Calculated band gaps on the k-point mesh for crystals of space group R3

The table below lists band gaps on the k-point mesh for 10 crystals of space group R3, calculated with r2SCAN in VASP 6.6.1. Before these calculations, the structures were relaxed with PBE+U, which is not the method used here. A gap below 0.1 eV counts as zero. Unlike the other columns, the mean atomic mass was not calculated but derived from the formula.

| crystal | mean atomic mass (u) | gap on the k-point mesh (eV) |
|---|---|---|
| Mg3Mn3B4O12 | 21.5 | 2.7 |
| Mn3AsO4F3 | 32.8 | 2.2 |
| Mn3SbO4F3 | 37.1 | 2.0 |
| CrRh2BiO6 | 56.3 | 0.8 |
| Cr3AlB6O15 | 19.5 | 3.0 |
| Nb6FePb2O18 | 48.7 | 1.2 |
| CaVSb2O6 | 43.1 | 0.4 |
| NaLuMn6O8 | 41.0 | 0.6 |
| Cr3InO6 | 36.7 | 2.0 |
| Mn3PO4F3 | 28.8 | 3.0 |

Along Mn3PO4F3 3.0 eV, Mn3AsO4F3 2.2 eV, Mn3SbO4F3 2.0 eV, where a single element moves down its group, the band gap on the k-point mesh decreases from each member to the next. A larger band gap on the k-point mesh mostly goes together with a lower mean atomic mass in this table. Compared with CaVSb2O6, CrRh2BiO6 has a larger band gap on the k-point mesh, 0.8 eV against 0.4 eV. Its mean atomic mass, however, is higher: 56.3 u against 43.1 u. A further exception concerns Nb6FePb2O18 and NaLuMn6O8. Nb6FePb2O18 has the larger band gap on the k-point mesh of the two (1.2 eV against 0.6 eV), yet its mean atomic mass is higher than that of NaLuMn6O8 (48.7 u against 41.0 u). Of the crystals listed, 3 contain fluorine. Their mean band gap on the k-point mesh is 2.4 eV, while that of the others is 1.5 eV.